**Table of band gaps for crystals that contain magnesium**

The table below gives the band gaps of 15 crystals that contain magnesium, as calculated with LDA in Quantum ESPRESSO. Structural relaxation preceded these calculations and was carried out with rev-vdW-DF2. The mean atomic mass given in the table is determined by the composition alone and does not derive from the calculations.

| crystal | structure | band gap (eV) | mean atomic mass (u) |
|---|---|---|---|
| MgGe2O3 | P4mm | 1.003 | 36.26 |
| MgGeTe3 | Pm | 0.186 | 95.95 |
| MgCd2Sn3O6 | P4mm | 0.000 | 58.44 |
| MgI2 | CdI2 type | 3.284 | 92.70 |
| MgPbO2 | P4mm | 1.553 | 65.88 |
| MgZn2SnO4 | Cm | 0.891 | 42.22 |
| MgPbI4 | R-3m | 1.371 | 123.18 |
| MgPbSe2 | P3m1 | 0.766 | 97.36 |
| MgGeO2 | P4/nmm | 1.413 | 32.23 |
| MgCdPb2O4 | P4mm | 0.947 | 76.89 |
| Mg2CuGeO4 | Cm | 0.000 | 31.10 |
| MgPbSeS | R3m | 0.974 | 85.63 |
| MgS | rock salt | 2.568 | 28.18 |
| MgO | rock salt | 4.613 | 20.15 |
| MgSnS2 | P4mm | 0.594 | 51.78 |

The mean atomic mass and the band gap do not appear to be related in any systematic way here. Band gaps from LDA tend to be smaller than experimental values. Calculations of this kind do not show whether all of these crystals can be made, and some of them exist only on paper.